We start from a table of 11 crystals of four elements. The columns give the density of states near the Fermi level, maximum atomic spin moment and degree of spin polarisation near the Fermi level, which were obtained from rev-vdW-DF2 calculations run in VASP 6.6.1. Before these calculations, the crystal structures had been relaxed with PBEsol. The mean atomic mass is not a result of the calculations. It follows directly from the chemical formula.

| crystal | mean atomic mass (u) | DOS within 0.2 eV of the Fermi level (states/eV per atom) | max. spin moment of an atom (μB) | degree of spin polarisation (%) |
|---|---|---|---|---|
| TiCdH3F3 (Pmmm) | 27.5 | 0.126 | 0.376 | 63.84 |
| Sr2ZrRuO6 (I4/m) | 46.4 | 0.269 | 1.407 | 92.74 |
| La2AlRuO6 (P4/mmm) | 50.2 | 0.343 | 0.287 | 10.69 |
| AlCoNiCu (P4mm) | 52.0 | 0.901 | 1.443 | 52.79 |
| Cr2Cu2AsP (P4mm) | 56.2 | 0.488 | 2.451 | 1.37 |
| Fe3CoNiPd (Amm2) | 65.3 | 0.870 | 2.726 | 50.75 |
| Fe2CoNi3Pd2 (C2/m) | 69.9 | 0.755 | 2.873 | 62.88 |
| NbCoAgRu (Pmmm) | 90.2 | 0.697 | 0.748 | 62.33 |
| MnCoNiPt (Pmmm) | 91.9 | 1.125 | 2.831 | 33.87 |
| CoNiCuPt (Pmmm) | 94.1 | 1.385 | 1.735 | 64.24 |
| MnHgTeSe (P3m1) | 115.5 | 0.283 | 4.161 | 44.27 |

Comparing the columns, crystals with a larger maximum atomic spin moment mostly have a higher mean atomic mass as well. Compare Cr2Cu2AsP and NbCoAgRu. Cr2Cu2AsP has the larger maximum atomic spin moment, 2.451 μB against 0.748 μB. But its mean atomic mass, 56.2 u, is lower than the 90.2 u of NbCoAgRu. If we sort by maximum atomic spin moment, MnHgTeSe comes out on top with 4.161 μB and La2AlRuO6 ends up last with 0.287 μB. The mean maximum atomic spin moment is 0.814 μB for the 3 crystals that contain ruthenium and 2.325 μB for those that do not.